Crystals of three elements: density of states near the Fermi level and net spin moment per atom

This table lists the density of states near the Fermi level and net spin moment per atom of 6 crystals of three elements, as calculated with revPBE in GPAW. The crystal structures had been relaxed with PBEsol before these calculations.

```
crystal,DOS within 0.2 eV of the Fermi level (states/eV per atom),net moment per atom (μB)
MnZnO2 (P3m1),0.10,1.24
FeMoB (P-62m),0.48,0.42
AlCoO3 (cubic perovskite),0.67,0.13
InCoO3 (cubic perovskite),0.74,0.24
Fe4Si3Sn (R3),0.83,0.50
Ca3Ce3Sn2 (Pmmm),2.50,0.50
```

For this set of crystals, net spin moment per atom and density of states near the Fermi level vary without any clear connection. Averaged over the 3 crystals that contain oxygen, the density of states near the Fermi level is 0.50 states/eV per atom. For the rest it is 1.27 states/eV per atom.